**Density, band gap and lattice parameter a for a set of crystals with the rutile structure**

The values in the table below are the density, band gap and lattice parameter a of 9 crystals with the rutile structure, calculated with OFR2 using VASP. The column with the mean atomic mass needs no calculation, as it is fixed by the formula.

```json
[
  {"crystal": "RuSe2", "density (g/cm³)": 7.16, "band gap (eV)": 0.0, "mean atomic mass (u)": 86.3, "a (Å)": 5.60},
  {"crystal": "Rb2O", "density (g/cm³)": 3.48, "band gap (eV)": 0.2, "mean atomic mass (u)": 62.3, "a (Å)": 6.39},
  {"crystal": "RuS2", "density (g/cm³)": 5.33, "band gap (eV)": 0.0, "mean atomic mass (u)": 55.1, "a (Å)": 5.32},
  {"crystal": "SnO2", "density (g/cm³)": 6.85, "band gap (eV)": 1.0, "mean atomic mass (u)": 50.2, "a (Å)": 4.77},
  {"crystal": "VS2", "density (g/cm³)": 3.74, "band gap (eV)": 0.0, "mean atomic mass (u)": 38.4, "a (Å)": 5.68},
  {"crystal": "GeO2", "density (g/cm³)": 6.15, "band gap (eV)": 1.7, "mean atomic mass (u)": 34.9, "a (Å)": 4.42},
  {"crystal": "K2O", "density (g/cm³)": 2.07, "band gap (eV)": 0.6, "mean atomic mass (u)": 31.4, "a (Å)": 6.02},
  {"crystal": "Na2O", "density (g/cm³)": 2.14, "band gap (eV)": 1.1, "mean atomic mass (u)": 20.7, "a (Å)": 5.16},
  {"crystal": "Li2O", "density (g/cm³)": 1.76, "band gap (eV)": 3.6, "mean atomic mass (u)": 10.0, "a (Å)": 4.28}
]
```

Take Li2O 3.6 eV, Na2O 1.1 eV, K2O 0.6 eV, Rb2O 0.2 eV, where one element moves down its group and the rest stay the same. The band gap goes down at every step. The band gap and the mean atomic mass broadly run against each other here, so that a larger band gap usually comes with a lower mean atomic mass.

An example that does not follow the pattern is Rb2O, whose band gap of 0.2 eV exceeds the 0.0 eV of VS2, while the mean atomic mass of Rb2O (62.3 u) is higher than that of VS2 (38.4 u). If you separate out the 6 crystals that contain oxygen, their mean band gap is 1.4 eV, against 0.0 eV for the remaining ones.